# Computed formation energy and band gap in crystals of space group I-42d

This table holds 12 crystals of space group I-42d. The formation energy and band gap shown for each were calculated with optB88-vdW in CP2K 2026.2.

| crystal | formation energy (eV/atom) | band gap (eV) |
|---|---|---|
| GaAlAs2 | -0.48 | 0.9 |
| GaAuS2 | -0.47 | 0.0 |
| AgGaS2 | -0.65 | 0.8 |
| CdSiAs2 | -0.10 | 0.3 |
| LiGaS2 | -1.21 | 2.7 |
| MgCdS2 | -1.19 | 1.9 |
| CdPbAs2 | 0.00 | 0.0 |
| CdGeAs2 | -0.09 | 0.0 |
| InAuTe2 | -0.23 | 0.0 |
| SiS2 | -0.79 | 3.1 |
| AlAgTe2 | -0.37 | 1.0 |
| CdSnSb2 | -0.02 | 0.0 |

Of all entries, CdPbAs2 has the highest formation energy, at 0.00 eV/atom, and LiGaS2 the lowest, at -1.21 eV/atom. In most cases, the crystals whose formation energy is higher are those whose band gap is smaller.

Not every pair fits. The band gap of CdSiAs2 is larger than that of GaAuS2 (0.3 eV against 0.0 eV), although the formation energy of CdSiAs2 is higher (-0.10 eV/atom against -0.47 eV/atom). I split the table into the 5 crystals that contain sulfur and the remaining ones. Their mean formation energies are -0.86 eV/atom and -0.18 eV/atom.